**Crystals that contain nickel: calculated shear modulus, maximum zone-centre phonon frequency without LO shift, elastic constant C11 and bulk modulus**

Using MACE 0.3.16 at the MACE-MPA-0 level, we have calculated the shear modulus, maximum zone-centre phonon frequency without LO shift, elastic constant C11 and bulk modulus of 15 crystals that contain nickel. The results are collected in the table below. These calculations give no indication of whether each crystal can be synthesised, and some of them have so far been proposed only on paper.

```
crystal,structure,shear modulus (GPa),"max. phonon at Γ, no LO shift (cm⁻¹)",C11 (GPa),bulk modulus (GPa)
TiNi2O4,spinel,73.2,725.71,262.84,169
Co3NiSi3Ge,R3,97.8,386.36,355.21,218
TiNiSi,P4/nmm,73.5,375.29,204.79,161
CoNiRh4S8,F-43m,40.5,314.94,161.48,103
TiNiGe,P-62m,75.4,290.40,226.87,159
Mg3Ni3As4,P-43m,21.4,263.78,107.76,83
Co2NiRh,P3m1,97.8,250.14,369.84,213
NiPd,WC type,65.0,247.89,259.59,168
Co3Ni3CuPt,P-4m2,103.2,246.14,295.27,202
InNi6Sn,P-6m2,63.1,238.81,241.09,158
InNi6Sn,P4/mmm,75.2,236.02,227.99,161
Ni3SnBi,P-6m2,42.6,227.46,168.15,106
AlIn5Ni3,P3m1,33.4,198.97,117.40,74
ThNi2,P6/mmm,11.0,194.91,133.51,109
TiNi,CsCl type,21.3,171.21,146.65,139
```

On the whole, the data show a positive tendency, with a higher bulk modulus mostly found alongside a higher elastic constant C11. InNi6Sn (P-6m2) and TiNiSi run counter to this tendency. The elastic constant C11 of InNi6Sn (P-6m2) (241.09 GPa) exceeds that of TiNiSi (204.79 GPa), whereas the bulk modulus of InNi6Sn (P-6m2) (158 GPa) is lower than that of TiNiSi (161 GPa). Co2NiRh shows the highest elastic constant C11 of the set (369.84 GPa). At the other end lies Mg3Ni3As4, with 107.76 GPa.